## Calculated maximum atomic spin moment and maximum gap near the Fermi level of point defects in crystals that contain gallium

The following 6 point defects in crystals that contain gallium are listed with their maximum atomic spin moment and maximum gap near the Fermi level, as calculated with HSEsol in the unnamed program. The crystal structures had been relaxed with r2SCAN before these calculations.

```
crystal	crystal structure	defect	max. spin moment of an atom (μB)	max. gap near the Fermi level (eV)
AlGa3O6	R3	Zn-doped, cell of 40 atoms	0.114	4.59
Sc3GaO6	R-3	Cd-doped, cell of 40 atoms	0.115	5.24
Sc2AlGaO6	R3	Zn-doped, cell of 40 atoms	0.154	5.40
AlGa7N8	Cm	Si-doped, cell of 48 atoms	0.175	1.17
Al3GaO6	Cm	Al vacancy (site 1 of 3), cell of 29 atoms	0.687	3.75
AlGaIn2As2P2	Fmm2	Fe-doped, cell of 32 atoms	3.692	0.80
```

There is a tendency for the maximum atomic spin moment to be smaller where the maximum gap near the Fermi level is larger. The trend does not hold everywhere. Compared with Zn-doped AlGa3O6, Zn-doped Sc2AlGaO6 has a larger maximum gap near the Fermi level (5.40 eV against 4.59 eV), but its maximum atomic spin moment is larger (0.154 μB against 0.114 μB).